Density of states near the Fermi level and minimum optical phonon frequency of crystals of two elements

Here you will find 10 crystals of two elements, each with its density of states near the Fermi level and minimum optical phonon frequency. None of these values are measured. They come from rVV10 calculations run in the unnamed code.

| crystal | structure | DOS within 0.2 eV of the Fermi level (states/eV per atom) | min. optical phonon at Γ (cm⁻¹) |
|---|---|---|---|
| FeS | P4/nmm | 0.534 | 242.8 |
| Li2Mg | cubic Laves | 0.521 | 75.1 |
| VTe2 | P6_3/mmc | 0.332 | 21.2 |
| VS2 | P6_3/mmc | 0.413 | 28.8 |
| Ta5Te2 | I4/mmm | 0.680 | 36.1 |
| Bi3As | Cm | 0.274 | 29.8 |
| ReTe2 | P6_3/mmc | 0.862 | 20.6 |
| YI | P-3m1 | 1.453 | 31.4 |
| YBr | P-3m1 | 1.374 | 32.4 |
| TaO2 | CdI2 type | 0.747 | 304.7 |

The minimum optical phonon frequency and the density of states near the Fermi level do not follow each other in any clear way here. The highest minimum optical phonon frequency here is that of TaO2, 304.7 cm⁻¹, and the lowest is that of ReTe2, 20.6 cm⁻¹.